Maximum shift of a host atom, density of states near the Fermi level and outward shift of the neighbours across zirconium vacancies

This entry collects the maximum shift of a host atom, density of states near the Fermi level and outward shift of the neighbours of 8 zirconium vacancies. All values come from PBEsol calculations run in VASP.

```
crystal,crystal structure,defect,max. shift of a host atom (Å),DOS within 0.4 eV of the Fermi level (states/eV per atom),mean outward shift of neighbours (Å)
Zr6C5N,P-3m1,"Zr vacancy (site 3 of 3), cell of 35 atoms",0.12,0.32,0.1
ZrHf3C2N2,Pm,"Zr vacancy, cell of 31 atoms",0.11,0.18,0.1
Zr2Hf2C3N,R-3m,"Zr vacancy, cell of 31 atoms",0.08,0.26,0.1
ZrNbCN,P3m1,"Zr vacancy, cell of 35 atoms",0.08,0.32,0.1
ZrZn2,cubic Laves,"Zr vacancy, cell of 23 atoms",0.21,0.77,0.0
Zr3Hf4Sn,Pmm2,"Zr vacancy (site 1 of 3), cell of 31 atoms",0.12,1.03,0.0
Zr2TiPtSi4,Pm,"Zr vacancy (15-fold site), cell of 31 atoms",0.35,0.53,-0.1
ZrAg,R-3m,"Zr vacancy, cell of 31 atoms",0.50,0.89,-0.1
```

Averaged over the 4 crystals that contain carbon, the maximum shift of a host atom is 0.10 Å, against 0.29 Å for the rest. The outward shift of the neighbours and the maximum shift of a host atom largely move against each other, and a smaller maximum shift of a host atom is found mostly among the crystals whose outward shift of the neighbours is larger.